Using SevenNet-l3i5 in SevenNet, we calculated the outward shift of the neighbours and defect formation energy of 14 point defects in crystals that contain lithium, and the results are listed below.

```
crystal     crystal structure                                                                      defect  mean outward shift of neighbours (Å)  defect formation energy (eV)
LiAl                     R-3m  Li-on-Al antisite, +2% biaxial strain in the (111) plane, cell of 32 atoms                                   0.0                         -0.33
LiRuSn4                I4/mcm                                         Li-on-Sn antisite, cell of 24 atoms                                   0.0                         -0.18
NaLiTa2O6                  R3                                         Na-on-Li antisite, cell of 40 atoms                                   0.1                          0.33
Li3Ag                   Fm-3m                                                Ag vacancy, cell of 31 atoms                                   0.0                          0.36
Li3Al2Pd3                Pmm2                           Li-on-Al antisite (site 2 of 2), cell of 32 atoms                                   0.0                          0.44
NaLiAl2O4                C2/m                                         Na-on-Li antisite, cell of 32 atoms                                   0.0                          0.77
LiInO                  P4/mmm                                         In-on-Li antisite, cell of 24 atoms                                   0.0                          1.32
LiCoAs                 P4/nmm                                         As-on-Co antisite, cell of 24 atoms                                   0.1                          1.37
Li3PS4                  I-42m                                           P-on-S antisite, cell of 32 atoms                                   0.0                          1.90
Na2Li2TeSe                R3m                                                Te vacancy, cell of 23 atoms                                   0.2                          2.33
LiGaAsI                   R3m                                                As vacancy, cell of 27 atoms                                   0.0                          2.34
Li2IrReO6                  R3                           Ir-on-Li antisite (site 1 of 2), cell of 40 atoms                                   0.0                          4.58
Li3AlGa2O6                 Cm                                   O vacancy (site 3 of 4), cell of 35 atoms                                  -0.1                          5.14
NaLiTaNbO6                 C2                                   O vacancy (site 1 of 3), cell of 29 atoms                                   0.1                          5.73
```

No clear pattern connects defect formation energy with outward shift of the neighbours across the table. A mean defect formation energy of 2.98 eV applies to the 6 crystals that contain oxygen, against 1.03 eV for all other entries. At the top end of the defect formation energy range sits the O vacancy in NaLiTaNbO6 with 5.73 eV, and at the bottom end sits the Li-on-Al antisite in LiAl with -0.33 eV.